## Density of states near the Fermi level and distance to the site's neighbours in a set of point defects in crystals that contain indium

The following table holds calculated values. It gives the density of states near the Fermi level and distance to the site's neighbours for 11 point defects in crystals that contain indium. The calculations used LDA in CP2K.

```
crystal     crystal structure                      defect  DOS within 0.4 eV of the Fermi level (states/eV per atom)  mean distance to neighbours (Å)
Al2InPN2                 P3m1                       25% C                                                       0.18                            2.058
ScAlInAs3                P3m1                     8.33% C                                                       0.27                            2.368
VInP2I2                 P-6m2  Se-doped, cell of 24 atoms                                                       0.52                            2.662
In3As2N                  P3m1                     12.5% S                                                       0.12                            2.583
GaIn5As3N3               P31m                      20% Ge                                                       0.19                            2.418
In3Ag7                   P3m1                    16.7% Sn                                                       0.30                            2.989
Ga2InBi2Sb               P3m1  Ge-doped, cell of 24 atoms                                                       0.14                            2.768
GaIn2Te3                P-3m1  Sn-doped, cell of 24 atoms                                                       0.43                            3.050
GaInSbN                  P3m1                      25% Sn                                                       0.23                            2.096
InBi              zinc blende  Sn-doped, cell of 32 atoms                                                       0.16                            2.904
Mg4InSb                  R-3m  Ge-doped, cell of 24 atoms                                                       0.19                            2.836
```

No clear link between the distance to the site's neighbours and the density of states near the Fermi level appears in this table. Se-doped VInP2I2 has the highest density of states near the Fermi level in the table, at 0.52 states/eV per atom. In3As2N with 12.5% S has the lowest, at 0.12 states/eV per atom.